Crystals of three elements: computed effective hole mass and effective electron mass

Using CP2K at the LDA level, we obtain the effective hole mass and effective electron mass of 18 crystals of three elements, listed in the table. The structures come from a prior relaxation with r2SCAN.

| crystal | hole mass (mₑ) | electron mass (mₑ) |
|---|---|---|
| ZnCdSe2 (P-4m2) | 0.13 | 0.05 |
| GaAlAs2 (Cm) | 0.16 | 0.07 |
| Zn5CdO6 (Cm) | 0.26 | 0.08 |
| Ga3InN4 (Cm) | 0.36 | 0.12 |
| Zn5SeS4 (Imm2) | 0.33 | 0.14 |
| Al8SbAs7 (Pm) | 0.28 | 0.14 |
| GeSn3O8 (Pmmm) | 1.62 | 0.16 |
| MgZn4O5 (I-4m2) | 0.58 | 0.18 |
| ZnSnO3 (R-3) | 2.08 | 0.18 |
| Al5GaN6 (P-6m2) | 0.55 | 0.37 |
| Ga3B2N5 (I-4m2) | 0.52 | 0.39 |
| AlB5N6 (R3) | 0.73 | 0.44 |
| BiIO (Pnma) | 0.71 | 0.45 |
| MnTlF3 (cubic perovskite) | 3.45 | 0.48 |
| Y7AlN8 (Cm) | 0.45 | 0.50 |
| Al2BN3 (P6_3mc) | 0.79 | 0.50 |
| BiBrO (Pnma) | 1.10 | 0.53 |
| MnSO4 (Cmcm) | 1.26 | 1.81 |

MnSO4 has the largest effective electron mass in the table (1.81 mₑ), and ZnCdSe2 has the smallest effective electron mass (0.05 mₑ). Crystals with a larger effective electron mass mostly have a larger effective hole mass as well. A case that does not fit is the comparison of Y7AlN8 (effective electron mass 0.50 mₑ, effective hole mass 0.45 mₑ) with GeSn3O8 (effective electron mass 0.16 mₑ, effective hole mass 1.62 mₑ), where the larger effective electron mass is accompanied by a smaller effective hole mass.